The table lists the defect formation energy, maximum shift of a host atom and density of states near the Fermi level of 10 point defects in crystals that contain tellurium, as calculated with rVV10 in the unnamed code.

```
crystal    crystal structure                                             defect  defect formation energy (eV)  max. shift of a host atom (Å)  DOS within 0.4 eV of the Fermi level (states/eV per atom)
P8TeSe3                 P3m1         Se vacancy (site 1 of 3), cell of 47 atoms                         0.216                           1.08                                                       0.28
VSnTe4                  P2/m                   C interstitial, cell of 25 atoms                         2.808                           0.69                                                       0.69
ZrPtTeS3                P3m1                       Zr vacancy, cell of 23 atoms                         7.558                           0.58                                                       0.54
ReMo3Te8                Pmm2  Mo-on-Te antisite (site 4 of 4), cell of 24 atoms                         3.894                           0.23                                                       0.47
CuTe                    Pmmn                       Cu vacancy, cell of 31 atoms                         0.199                           0.23                                                       0.48
Hf2TeSeS2               P3m1                  Li interstitial, cell of 25 atoms                        -1.234                           0.23                                                       0.31
Pt5Te2Se8              P-3m1  Se-on-Pt antisite (site 1 of 3), cell of 45 atoms                         1.378                           0.21                                                       0.33
NbWTeSe3                P3m1   W-on-Se antisite (site 1 of 3), cell of 24 atoms                         5.012                           0.17                                                       0.64
Ta2W2TeS7               P3m1   Te-on-S antisite (site 3 of 7), cell of 36 atoms                         1.336                           0.16                                                       0.46
ReMo3TeS7               P3m1  Re-on-Mo antisite (site 1 of 3), cell of 36 atoms                         1.810                           0.02                                                       0.40
```

Crystals with a higher defect formation energy tend to have a higher density of states near the Fermi level as well. The Se-on-Pt antisite in Pt5Te2Se8 does not follow this tendency. Compared with the Cu vacancy in CuTe, it has the higher defect formation energy (1.378 eV against 0.199 eV), but the lower density of states near the Fermi level (0.33 states/eV per atom against 0.48 states/eV per atom). A mean density of states near the Fermi level of 0.39 states/eV per atom is found for the 4 crystals that contain selenium, compared with 0.51 states/eV per atom for the rest. The defects are neutral, and their energies refer to atoms exchanged with the pure elements.